The net spin moment per atom and lattice parameter a tabulated here were calculated for 9 crystals of space group Fm-3m that contain rhodium. The calculations used PBE and were run in VASP.

<table>
<tr><th>crystal</th><th>net moment per atom (μB)</th><th>a (Å)</th></tr>
<tr><td>Mn11Rh3Ir</td><td>2.604</td><td>12.059</td></tr>
<tr><td>V6Mn16Rh7</td><td>1.310</td><td>11.987</td></tr>
<tr><td>Mn6Ga16Rh7</td><td>0.667</td><td>12.152</td></tr>
<tr><td>V6Ga16Rh7</td><td>0.432</td><td>12.131</td></tr>
<tr><td>Fe3Rh20B6</td><td>0.369</td><td>11.298</td></tr>
<tr><td>Sc6Cr8Ga8Rh7</td><td>0.214</td><td>12.261</td></tr>
<tr><td>Ni7RhRu8As8</td><td>0.113</td><td>11.337</td></tr>
<tr><td>V6Ga16Co6Rh</td><td>0.048</td><td>11.729</td></tr>
<tr><td>Zr6In16Co6Rh</td><td>0.000</td><td>13.080</td></tr>
</table>

The net spin moment per atom ranges from 0.000 μB for Zr6In16Co6Rh up to 2.604 μB for Mn11Rh3Ir. The lattice parameter a and the net spin moment per atom do not appear to be related in any consistent way here. Averaged over the 3 crystals that contain manganese, the net spin moment per atom is 1.527 μB. For the remaining crystals the average is 0.196 μB.